For 13 crystals of three elements, I give the electronic permittivity and birefringence below. These are calculated values, obtained with AM05 as implemented in VASP 6.6.1. Unlike the other columns, the mean atomic mass follows from the formula alone.

```
crystal,structure,electronic relative permittivity,"birefringence, extraordinary less ordinary index",mean atomic mass (u)
Be4SO3,P-43m,3.9,0.0000,14.51
K2MgH4,I4/mmm,3.2,-0.0365,15.22
MgTiO3,P4mm,4.1,-0.0677,24.03
Ca2SiO4,I4/mmm,3.8,0.0082,24.61
Sr2SiO4,I4/mmm,3.8,-0.0151,38.19
LiAgF2,P6_3/mmc,3.5,-0.1056,38.20
SrCaO2,P4/mmm,3.9,0.0010,39.92
AlAgS2,P3m1,7.9,0.1778,49.74
HfGeO4,I-4m2,4.2,0.0122,52.52
BaZrO3,I4/mcm,4.9,0.0095,55.31
TiPdGe,half-Heusler,21.6,0.0000,75.64
Mg3ZnTe4,P-43m,6.2,0.0000,81.09
HfPdGe,half-Heusler,18.4,0.0000,119.18
```

As a rule, the electronic permittivity is higher where the mean atomic mass is higher, with some exceptions. LiAgF2 and Be4SO3 do not fit the tendency. With 38.20 u against 14.51 u, LiAgF2 has the higher mean atomic mass, while its electronic permittivity of 3.5 is lower than the 3.9 of Be4SO3. Sr2SiO4 compared with MgTiO3 is a further case. Its mean atomic mass is higher (38.19 u vs. 24.03 u), and its electronic permittivity is nevertheless lower (3.8 vs. 4.1). Mean electronic permittivity: 14.7 for the 3 crystals that contain germanium, 4.5 for all others. The highest electronic permittivity in the table belongs to TiPdGe, at 21.6, and the lowest to K2MgH4, at 3.2.